## Densities of states near the Fermi level: crystals that contain oxygen

We calculated the densities of states near the Fermi level of 8 crystals that contain oxygen with PBEsol+D3(BJ), using GPAW. The table collects the results. Structure relaxation was done separately, with PBE. The mean atomic mass is read off the formula. It is not an output of the calculations.

| crystal | DOS within 0.2 eV of the Fermi level (states/eV per atom) | mean atomic mass (u) |
|---|---|---|
| ZnCuSn2O6 (R3) | 0.44 | 46 |
| SrCuO2 (Cmcm) | 0.18 | 46 |
| BaCuO2 (Cmcm) | 0.18 | 58 |
| BaCaCu2O4 (Amm2) | 0.19 | 46 |
| InSbTe2O2 (Cmmm) | 0.31 | 87 |
| CuO (P4_2/mmc) | 0.55 | 40 |
| La2CuSnO6 (R-3) | 0.30 | 56 |
| ZnSn3O4 (Pm-3m) | 0.24 | 61 |

Knowing the density of states near the Fermi level of a crystal in this table tells us little about its mean atomic mass.